### Density, formation energy and mean nearest-neighbour distance for a set of crystals that contain gallium

Calculated density, formation energy and mean nearest-neighbour distance are tabulated for 8 crystals that contain gallium. Calculations were done with SevenNet-l3i5 in SevenNet 0.13.0. No calculation was needed for the mean atomic mass, which follows directly from the formula.

```
crystal	structure	density (g/cm³)	mean atomic mass (u)	formation energy (eV/atom)	mean nearest-neighbour distance (Å)
Ga4BiN3	P-4m2	6.97	66.2	-0.126	2.11
SrGaSiH	P3m1	4.10	46.6	-0.405	2.12
Ga3AsP2	P3m1	4.41	57.7	-0.390	2.40
Ga4In2As5P	Cm	5.04	76.2	-0.310	2.49
Ga2CuAgTe2Se2	C2	5.57	90.5	-0.362	2.54
Ga4Bi3As	Amm2	6.57	122.6	-0.024	2.64
Ga4InSb5	R3m	5.35	100.3	-0.117	2.70
GaIn3Te3Se	Immm	6.30	109.5	-0.298	2.99
```

The highest density is found for Ga4BiN3 (6.97 g/cm³), the lowest for SrGaSiH (4.10 g/cm³). A tendency is seen: as the density rises, the formation energy mostly rises with it. Compare GaIn3Te3Se (density 6.30 g/cm³, formation energy -0.298 eV/atom) with Ga4InSb5 (density 5.35 g/cm³, formation energy -0.117 eV/atom). GaIn3Te3Se has the higher density, yet the lower formation energy.

Calculations like these leave open whether all of the crystals can be made. Some of them are only known on paper.